Calculated values of the Poisson's ratio, elastic constant C33 and mean nearest-neighbour distance are presented for 10 crystals that contain tantalum. The calculations were carried out with UPET at the PET-MAD-S 1.6 level. The mean atomic mass requires no calculation, as it is fixed by the chemical formula.

| crystal | structure | Poisson's ratio | C33 (GPa) | mean atomic mass (u) | mean nearest-neighbour distance (Å) |
|---|---|---|---|---|---|
| TaNbC2 | P3m1 | 0.268 | 351 | 74.47 | 2.232 |
| TiTa2CN2 | P-6m2 | 0.231 | 608 | 74.97 | 2.202 |
| TaMoC2 | P-6m2 | 0.235 | 589 | 75.23 | 2.212 |
| TaMoSi2 | R-3m | 0.328 | 212 | 83.27 | 2.516 |
| HfTa2MoC4 | R3m | 0.257 | 394 | 85.55 | 2.224 |
| ZrTa4C5 | R-3m | 0.250 | 372 | 87.51 | 2.245 |
| Hf2TaC3 | I4/mmm | 0.214 | 557 | 95.66 | 2.262 |
| Hf4TaN5 | I4/mmm | 0.300 | 486 | 96.49 | 2.230 |
| TaAlRu2 | P4/mmm | 0.255 | 410 | 102.52 | 2.669 |
| TaP | I4_1md | 0.257 | 237 | 105.96 | 2.526 |

In broad terms, the elastic constant C33 tends to be lower where the Poisson's ratio is higher. Comparing Hf4TaN5 with ZrTa4C5 illustrates a departure from the trend. With a Poisson's ratio of 0.300 against 0.250, Hf4TaN5 might be expected to follow the pattern, yet its elastic constant C33 of 486 GPa is higher than the 372 GPa found for ZrTa4C5. Among the 6 crystals that contain carbon, the mean Poisson's ratio is 0.242. The remaining crystals have a mean of 0.285. TaAlRu2 and TaP have nearly the same Poisson's ratio (0.255 and 0.257) but clearly different values of the elastic constant C33 (410 GPa and 237 GPa). Of the crystals considered, TaMoSi2 has the highest Poisson's ratio, at 0.328, whereas Hf2TaC3 has the lowest, at 0.214.